Calculated formation energy and band gap for crystals that contain sodium

Calculated with PBE in GPAW: formation energy and band gap of 15 crystals that contain sodium. The formula alone gives the mean atomic mass. It is not an output of the calculations.

```
crystal,formation energy (eV/atom),band gap (eV),mean atomic mass (u)
Na2TaNbO6 (R-3),-2.572,2.259,41.58
NaTi2BiO6 (P4mm),-2.407,2.479,42.37
Na2S (antifluorite),-1.088,2.470,26.01
Na8SeS3 (Pm-3m),-1.081,2.317,29.92
Na2ZnSe2 (P2_1/c),-0.941,1.709,53.86
KNa2Nb3S9 (P3m1),-0.904,0.469,43.49
CsNaTe (P4/nmm),-0.733,1.238,94.50
Na2LiBi3S6 (P2/m),-0.671,0.000,72.68
KNaAg2Se2 (Cm),-0.625,0.463,72.63
Na2OsS4 (P-62m),-0.410,0.000,52.06
Na2ReSe4 (P-62m),-0.409,0.000,78.30
Na2In3Sn3 (Pmmm),-0.101,0.000,93.32
NaAlH4 (I-4m2),-0.052,2.215,9.00
NaAgPdH4 (P4_2/mmc),-0.017,1.061,34.47
Na7W (Pm-3),0.840,0.000,43.10
```

Na7W has the highest formation energy in the table, 0.840 eV/atom. Na2TaNbO6 has the lowest, −2.572 eV/atom. Formation energy and band gap tend to move in opposite directions. A higher formation energy usually comes with a smaller band gap. The tendency does not always hold. For NaAlH4, the formation energy is higher than for Na2LiBi3S6 (−0.052 eV/atom against −0.671 eV/atom), and still its band gap is larger (2.215 eV against 0.000 eV).